Calculations with PBE+SOC in FLEUR provided the Fermi velocity and density of states near the Fermi level for the 7 crystals with the Heusler structure in the following table. With PBEsol, the crystal structures had been relaxed prior to the calculations reported here. Unlike the other columns, the mean atomic mass follows from the formula alone and was not calculated.

<table>
<tr><th>crystal</th><th>mean Fermi velocity (×10⁵ m/s)</th><th>mean atomic mass (u)</th><th>DOS within 0.2 eV of the Fermi level (states/eV per atom)</th></tr>
<tr><td>Li2CdPb</td><td>11.0</td><td>83.4</td><td>0.2</td></tr>
<tr><td>TiAlRu2</td><td>3.3</td><td>69.2</td><td>0.9</td></tr>
<tr><td>ZnNi2Ge</td><td>6.4</td><td>63.8</td><td>0.5</td></tr>
<tr><td>Li2MgPb</td><td>8.0</td><td>61.3</td><td>0.3</td></tr>
<tr><td>NaLi2Pb</td><td>5.9</td><td>61.0</td><td>0.4</td></tr>
<tr><td>TiAlNi2</td><td>3.0</td><td>48.1</td><td>0.9</td></tr>
<tr><td>Li2TiAl</td><td>3.4</td><td>22.2</td><td>0.6</td></tr>
</table>

The 3 crystals that contain titanium have a mean density of states near the Fermi level of 0.8 states/eV per atom, while the others average 0.3 states/eV per atom. Where the Fermi velocity is higher, the density of states near the Fermi level is in most cases lower. One case against the tendency: ZnNi2Ge, with a higher Fermi velocity than NaLi2Pb (6.4 ×10⁵ m/s against 5.9 ×10⁵ m/s), has a density of states near the Fermi level of 0.5 states/eV per atom, which is higher than the 0.4 states/eV per atom of NaLi2Pb.